# Results for crystals that contain indium: densities of states near the Fermi level

The table lists the densities of states near the Fermi level of 10 crystals that contain indium, calculated with r2SCAN+D3(BJ) in VASP. Structures come from an earlier relaxation with r2SCAN. Unlike the other columns, the mean atomic mass needs no calculation and follows from the formula.

| crystal | DOS within 0.2 eV of the Fermi level (states/eV per atom) | mean atomic mass (u) |
|---|---|---|
| InAu2Sb3 (Imm2) | 0.430 | 145.67 |
| InBBi2 (R3m) | 0.492 | 135.90 |
| InCuAu2Sn4 (P2/m) | 0.401 | 130.89 |
| InAgSn (P3m1) | 0.360 | 113.80 |
| InBSb2 (R3m) | 0.144 | 92.29 |
| InBSb2 (P3m1) | 0.203 | 92.29 |
| GaInSbP (P3m1) | 0.112 | 84.32 |
| InBAs2 (R3m) | 0.051 | 68.87 |
| InCdCuO3 (P3m1) | 0.365 | 56.46 |
| AlIn3PN3 (P3m1) | 0.075 | 55.55 |

The highest density of states near the Fermi level in the table belongs to InBBi2 (0.492 states/eV per atom), the lowest to InBAs2 (0.051 states/eV per atom). Crystals with a higher mean atomic mass mostly have a higher density of states near the Fermi level as well. InBSb2 (R3m) goes against this tendency. Its mean atomic mass is higher than that of InCdCuO3 (92.29 u against 56.46 u), yet its density of states near the Fermi level is lower (0.144 states/eV per atom against 0.365 states/eV per atom). Going down the group, the density of states near the Fermi level rises at each step: InBAs2 0.051 states/eV per atom, InBSb2 (R3m) 0.144 states/eV per atom, InBBi2 0.492 states/eV per atom. With a mean atomic mass of 56.46 u for InCdCuO3 and 55.55 u for AlIn3PN3, the two are close in mean atomic mass, yet their densities of states near the Fermi level differ clearly: 0.365 states/eV per atom against 0.075 states/eV per atom. A calculated structure is not proof that a crystal can be made. Several of the crystals here are known only from calculations.